The table below lists the mean nearest-neighbour distance, Fermi velocity, density of states near the Fermi level and density of 10 crystals that contain titanium, as calculated with r2SCAN+rVV10 in the unnamed plane-wave code.

```
crystal   structure  mean nearest-neighbour distance (Å)  mean Fermi velocity (×10⁵ m/s)  DOS within 0.2 eV of the Fermi level (states/eV per atom)  density (g/cm³)
Ti2CN          R-3m                                 2.13                           6.277                                                       0.32              5.2
TiAlCuPt      F-43m                                 2.64                           2.738                                                       0.36              9.8
Ti2ZnSn        Pmmm                                 2.77                           3.588                                                       0.67              6.9
TiAl         P4/nmm                                 2.76                           3.654                                                       0.86              3.8
TiTaCN          R3m                                 2.16                           6.845                                                       0.32             10.2
TiTaC2       P4/mmm                                 2.19                           7.240                                                       0.28              9.9
TiCo      CsCl type                                 2.58                           4.142                                                       0.61              6.7
Ti2CuW       P4/mmm                                 2.69                           3.435                                                       0.94              9.5
TiTaAl2        P2/m                                 2.82                           3.015                                                       0.81              7.0
Ti2AlW       P4/mmm                                 2.73                           4.214                                                       0.55              8.0
```

Ti2CuW stands at the upper end of the range, with a density of states near the Fermi level of 0.94 states/eV per atom, and TiTaC2 at the lower end, with 0.28 states/eV per atom. As a rule, though with some exceptions, the crystals with a higher density of states near the Fermi level are also those with a larger mean nearest-neighbour distance. One departure concerns Ti2CuW and Ti2ZnSn. With a density of states near the Fermi level of 0.94 states/eV per atom, Ti2CuW exceeds Ti2ZnSn (0.67 states/eV per atom), while its mean nearest-neighbour distance, at 2.69 Å, is smaller than that of Ti2ZnSn, at 2.77 Å. A mean density of states near the Fermi level of 0.31 states/eV per atom is found for the 3 crystals that contain carbon, as against 0.69 states/eV per atom for the rest of the table.